# Results for films that contain copper: surface energy, work function and density of states near the Fermi level

For this report I calculated the surface energy, work function and density of states near the Fermi level of 8 films that contain copper with PBEsol, using GPAW, and the results are collected in the table.

| crystal | crystal structure | film | surface energy (J/m²) | work function (eV) | DOS within 0.2 eV of the Fermi level (states/eV per atom) |
|---|---|---|---|---|---|
| CuO(101) | P4_2/mmc | 10.1 Å | 0.765 | 5.5 | 0.601 |
| LaCuSb2(100) | P4/nmm | 6.5 Å | 0.975 | 4.0 | 0.475 |
| Cu2Ag(11-20) | P-3m1 | 6.7 Å | 1.372 | 4.4 | 0.303 |
| Mg2Cu3Si(10-10) | P6_3/mmc | 12.9 Å | 1.394 | 4.0 | 0.296 |
| TiAl3Cu(11-20) | P3m1 | 8.3 Å | 1.415 | 4.0 | 0.774 |
| TiAlCoCu(110) | Pmm2 | 6.5 Å | 1.686 | 4.5 | 0.957 |
| TiCuRu2(110) | P4/mmm | 8.7 Å | 2.138 | 4.6 | 1.148 |
| CoCu2(100) | I4/mmm | 6.1 Å | 2.157 | 4.6 | 0.857 |

When I compared the density of states near the Fermi level with the surface energy, a higher density of states near the Fermi level was most of the time linked to a higher surface energy. For CuO(101) and Mg2Cu3Si(10-10), the relation is reversed. The density of states near the Fermi level of CuO(101) is higher (0.601 states/eV per atom against 0.296 states/eV per atom), but its surface energy is lower (0.765 J/m² against 1.394 J/m²).

If I only take the 3 crystals that contain titanium, the mean density of states near the Fermi level is 0.960 states/eV per atom. The other crystals give a mean of 0.506 states/eV per atom. Of all the crystals in the table, TiCuRu2(110) has the highest density of states near the Fermi level (1.148 states/eV per atom) and Mg2Cu3Si(10-10) the lowest (0.296 states/eV per atom).